The gap between filled and empty levels and substitution energy were calculated for 8 selenium-doped crystals that contain tellurium. The method is PBEsol. The program is GPAW 26.7.0.

```
crystal,crystal structure,defect,gap between filled and empty levels (eV),substitution energy (eV)
CdHgTeS,R3m,"Se-doped, cell of 28 atoms",0.00,-0.4
CdTe,P3_121,"Se-doped, cell of 24 atoms",0.05,-0.3
Zn3CdTeS3,P3m1,"Se-doped, cell of 32 atoms",0.39,-0.8
GaAgTe2,I-42d,"Se-doped, cell of 32 atoms",0.00,2.2
Mg3Ag2Te4,P-43m,"Se-doped, cell of 36 atoms",0.80,-0.5
Mg3TeC,Pm-3m,"Se-doped, cell of 40 atoms",0.82,-0.6
Pb2TeS,R-3m,"Se-doped, cell of 28 atoms",0.34,0.0
BeTe,zinc blende,"Se-doped, cell of 32 atoms",1.83,-0.7
```

The substitution energy and the gap between filled and empty levels tend to move in opposite directions. A higher substitution energy mostly goes with a smaller gap between filled and empty levels. Se-doped Mg3TeC is an exception. Its substitution energy is higher than that of Se-doped Zn3CdTeS3 (-0.6 eV against -0.8 eV). But its gap between filled and empty levels is larger: 0.82 eV against 0.39 eV. The mean gap between filled and empty levels is 0.15 eV for the crystals that contain cadmium. There are 3 of them. The mean for all other crystals is 0.76 eV.